Below are 7 antimony-doped crystals. For each, the table gives substitution energy, density of states near the Fermi level, distance to the site's neighbours and change in volume per atom as calculated with PBE in GPAW.

| crystal | crystal structure | defect | substitution energy (eV) | DOS within 0.4 eV of the Fermi level (states/eV per atom) | mean distance to neighbours (Å) | change in volume (%) |
|---|---|---|---|---|---|---|
| PdSe2 | Pa-3 | Sb-doped, cell of 24 atoms | -0.4 | 0.559 | 2.6571 | 0.889 |
| Si7Ge | R3 | Sb-doped, cell of 32 atoms | 0.6 | 0.186 | 2.6264 | 1.223 |
| Li2Mg3As2S | P4/mmm | Sb-doped, cell of 32 atoms | 0.5 | 0.168 | 2.9143 | 2.186 |
| Ir2P | antifluorite | Sb-doped, cell of 24 atoms | 2.3 | 0.364 | 2.5718 | 3.491 |
| YAl2Ge2 | P-3m1 | Sb-doped, cell of 30 atoms | 0.6 | 0.321 | 2.7443 | 2.049 |
| Si2Ge3Sn | P3m1 | Sb-doped, cell of 24 atoms | 0.7 | 0.164 | 2.7553 | 2.172 |
| Si3Ge3C2 | R3m | Sb-doped, cell of 32 atoms | 1.0 | 0.146 | 2.4581 | 3.590 |

A larger change in volume per atom mostly goes with a higher substitution energy in this table. Compare Sb-doped Li2Mg3As2S with Sb-doped Si7Ge. Sb-doped Li2Mg3As2S has the larger change in volume per atom (2.186 % against 1.223 %), but its substitution energy is lower (0.5 eV against 0.6 eV). Sb-doped Si3Ge3C2 has the largest change in volume per atom in the table, 3.590 %. Sb-doped PdSe2 has the smallest change in volume per atom, 0.889 %. Neutral defects only. Atoms added or removed come from or go to the pure elements.